Point defects in crystals that contain indium: calculated distance to the site's neighbours and change in volume per atom

The distance to the site's neighbours and change in volume per atom of 8 point defects in crystals that contain indium were calculated with SG4 in VASP 6.6.1, and the results are collected in the following table.

| crystal | crystal structure | defect | mean distance to neighbours (Å) | change in volume (%) |
|---|---|---|---|---|
| InSb | wurtzite | 12.5% Cd | 2.772 | -1.0 |
| Al6InSb7 | R3m | Ga-doped, cell of 56 atoms | 2.632 | -0.7 |
| InPt7 | Fm-3m | Ga-doped, cell of 64 atoms | 2.752 | -0.5 |
| In3CuP2Te2 | P-4m2 | Ge-doped, cell of 32 atoms | 2.572 | 0.5 |
| In2Pt | antifluorite | 6.25% Sn | 2.958 | 1.5 |
| GaInCuAgSe4 | I-4 | Zn-doped, cell of 32 atoms | 2.463 | 1.6 |
| Ba2In2O5 | Ima2 | Se-doped, cell of 36 atoms | 2.520 | 4.2 |
| InCuSe2 | I-42d | 25% W | 2.379 | 5.5 |

The change in volume per atom ranges from -1.0 % for InSb with 12.5% Cd up to 5.5 % for InCuSe2 with 25% W. There is a general tendency for the distance to the site's neighbours to be smaller in crystals whose change in volume per atom is larger, even if not every pair follows it. A case that runs against it is In2Pt with 6.25% Sn, whose change in volume per atom of 1.5 % exceeds the -0.7 % of Ga-doped Al6InSb7, while its distance to the site's neighbours of 2.958 Å is larger than the value for Ga-doped Al6InSb7, 2.632 Å.